## Crystals of space group P422 that contain selenium: density, lattice parameter c and volume per atom

This page gathers density, lattice parameter c and volume per atom for 6 crystals of space group P422 that contain selenium. None of these numbers are measured. They come from PBE calculations run in GPAW.

\begin{tabular}{lrrr}
\hline
crystal & density (g/cm³) & c (Å) & volume per atom (Å³) \\
\hline
ZrWSe8 & 6.41 & 6.57 & 23.49 \\
HfWSe8 & 7.06 & 6.55 & 23.37 \\
ZrMoSe8 & 5.83 & 6.57 & 23.31 \\
TaNbSe8 & 6.48 & 6.47 & 23.20 \\
TaWSe8 & 7.20 & 6.38 & 22.99 \\
TaVSe8 & 6.38 & 6.41 & 22.47 \\
\hline
\end{tabular}

If you compare pairs of crystals, the one with the larger volume per atom mostly also has the larger lattice parameter c. Not every pair follows this. For HfWSe8 the volume per atom is 23.37 Å³ and the lattice parameter c is 6.55 Å. For ZrMoSe8 they are 23.31 Å³ and 6.57 Å. So the larger volume per atom here comes with the smaller lattice parameter c.